Crystals that contain palladium and their elastic constant C13, density and elastic constant C44

I ran EAM calculations in LAMMPS for 16 crystals that contain palladium. The table gives their elastic constant C13, density and elastic constant C44.

| crystal | structure | C13 (GPa) | density (g/cm³) | C44 (GPa) |
|---|---|---|---|---|
| Fe8Co7Pd | P4/mmm | 169 | 8.65 | 122.39 |
| Pd3Pt5 | I4/mmm | 249 | 18.13 | 84.06 |
| Fe2PdPt | P4/mmm | 178 | 13.21 | 91.03 |
| Co9PdPt2 | P4/mmm | 170 | 11.85 | 89.19 |
| Ni2AuPd | I-4m2 | 128 | 12.83 | 57.33 |
| PdPt | P4/mmm | 241 | 16.98 | 84.68 |
| Co4PdPt5 | P4/m | 206 | 16.62 | 75.01 |
| Co2Ni4Pd | R-3m | 108 | 9.33 | 60.74 |
| PdPt4 | R-3m | 221 | 19.71 | 56.51 |
| Fe2Co3Pd3 | P-4m2 | 158 | 9.84 | 85.08 |
| Fe2PdPt | I4/mmm | 179 | 13.21 | 91.55 |
| Fe2NiPd | P4/mmm | 133 | 9.22 | 77.62 |
| CoNiPd | I4mm | 146 | 9.94 | 86.24 |
| NiAu2Pd | P4/mmm | 149 | 15.53 | 62.46 |
| Ni3Pd | P-3m1 | 78 | 9.65 | 42.45 |
| Co5Pd | P-6m2 | 125 | 9.34 | 55.12 |

Crystals with a higher density mostly have a higher elastic constant C13 as well. It is a tendency, not a strict rule. Ni2AuPd and Fe8Co7Pd go against this. Ni2AuPd has the higher density, 12.83 g/cm³ against 8.65 g/cm³. Yet its elastic constant C13 is lower, 128 GPa against 169 GPa.

NiAu2Pd and Co9PdPt2 form a further exception. NiAu2Pd has 15.53 g/cm³ for its density and Co9PdPt2 has 11.85 g/cm³, so the density of NiAu2Pd is higher. Even so, NiAu2Pd has an elastic constant C13 of 149 GPa, which is lower than the 170 GPa of Co9PdPt2. PdPt4 has the highest density in the table, at 19.71 g/cm³. Fe8Co7Pd has the lowest, at 8.65 g/cm³.